I calculated the density, elastic constant C13 and bulk modulus of 8 crystals that contain gallium with PET-OMat-S, using UPET, and collect the results in the table below.

```
crystal      structure  density (g/cm³)  C13 (GPa)  bulk modulus (GPa)
Al4Ga3As2N5        R3m             4.53          5                61.2
Ga2HgTe4           I-4             5.96         20                25.6
Sc2GaBi3         P-6m2             7.53         29                44.8
Al3Ga3SbP5        P3m1             3.53         34                69.5
Al2GaSb3         I-4m2             4.49         35                48.2
Mn3Zn2Ga        P4/mmm             7.44         68                96.7
Al4GaN5            R3m             3.78         72               186.2
Be2GaCo4Ge        R-3m             7.92        118               199.3
```

Of the crystals in the table, Be2GaCo4Ge has the highest bulk modulus, 199.3 GPa, and Ga2HgTe4 has the lowest, 25.6 GPa. The bulk modulus and the elastic constant C13 broadly go together in this table. A higher bulk modulus usually comes with a higher elastic constant C13. The trend breaks down for Al4Ga3As2N5 relative to Sc2GaBi3. Its bulk modulus is higher, at 61.2 GPa against 44.8 GPa, but its elastic constant C13 is lower, at 5 GPa against 29 GPa.